For 17 crystals of space group R3m, we calculated the mean nearest-neighbour distance and density of states near the Fermi level with rev-vdW-DF2, using VASP. The results are collected in the table below.

```
crystal     mean nearest-neighbour distance (Å)  DOS within 0.2 eV of the Fermi level (states/eV per atom)
InSbAsP                                    2.64                                                      0.189
Si3Ge2PbC2                                 2.16                                                      0.194
AlGaAsN                                    2.05                                                      0.235
In2GeTe3S                                  2.83                                                      0.239
Ga2TeSe2                                   2.64                                                      0.303
InAuIN                                     2.53                                                      0.340
CaRuN2                                     1.97                                                      0.413
HfSi4Ge4C                                  2.27                                                      0.441
GePbBi2                                    2.92                                                      0.511
GaMo2C                                     2.27                                                      0.536
TaSe2                                      2.61                                                      0.638
VGe2As                                     2.51                                                      0.642
VSe2                                       2.48                                                      0.707
NbSe2                                      2.61                                                      0.715
ReTeSe                                     2.59                                                      0.905
MgRuAs2                                    2.41                                                      0.910
V2TeSe2                                    2.57                                                      1.234
```

Sorting the crystals by density of states near the Fermi level does not bring any clear order into their mean nearest-neighbour distances.